**Calculated change in volume per atom and distance to the site's neighbours of point defects in crystals that contain tin**

For 7 point defects in crystals that contain tin, the change in volume per atom and distance to the site's neighbours were calculated with vdW-DF3-opt2 using Quantum ESPRESSO. The results are collected in the following table.

```
crystal,crystal structure,defect,change in volume (%),mean distance to neighbours (Å)
SnS2,I4_1/amd,"Pb-doped, cell of 24 atoms",1.40,2.6923
IrSn2,fluorite,"Bi-doped, cell of 24 atoms",1.11,2.8324
SnO2,rutile,25% Au,1.02,2.0887
CaSnO3,R-3,"Pb-doped, cell of 40 atoms",0.96,2.2053
CdSnAs2,I-42d,"In-doped, cell of 32 atoms",0.80,2.6907
HfPtSn2S8,P3m1,"Se-doped, cell of 36 atoms",0.63,2.6894
Cd2Sn2Sb3P,C2,25% Bi,0.40,3.0169
```

The change in volume per atom and the distance to the site's neighbours do not appear to be related in any clear way here. The change in volume per atom ranges from 0.40 % for Cd2Sn2Sb3P with 25% Bi to 1.40 % for Pb-doped SnS2.